## Effective electron mass and band gap of crystals that contain bismuth

We look at the effective electron mass and band gap of 7 crystals that contain bismuth. The numbers are calculated, not measured. The method is PBE, and the program is GPAW 26.7.0. These calculations use structures that were relaxed with r2SCAN. The column for mean atomic mass comes from the chemical formula alone.

| crystal | structure | electron mass (mₑ) | mean atomic mass (u) | band gap (eV) |
|---|---|---|---|---|
| BiCl3 | P6_3/m | 0.8 | 78.83 | 3.021 |
| Bi5Sb3S12 | Pm | 0.4 | 89.74 | 1.265 |
| TaPb2BiO6 | C2/m | 0.4 | 90.03 | 1.689 |
| Bi2Se3 | Pnma | 0.3 | 130.97 | 0.985 |
| NaBiTe2 | I4_1/amd | 0.1 | 121.79 | 0.403 |
| Li6BiSb | P4/mmm | 0.3 | 46.55 | 0.353 |
| NaBiTe2 | Fdd2 | 0.2 | 121.79 | 0.878 |

A larger band gap usually means a larger effective electron mass in this table. The link is a tendency, not an exact one. NaBiTe2 (Fdd2) and Li6BiSb do not fit the tendency. NaBiTe2 (Fdd2) has a larger band gap (0.878 eV, against 0.353 eV for Li6BiSb). Its effective electron mass is smaller all the same (0.2 mₑ, against 0.3 mₑ). BiCl3 has the largest band gap here, 3.021 eV. Li6BiSb has the smallest, 0.353 eV.

Band gaps calculated with PBE are usually smaller than measured ones.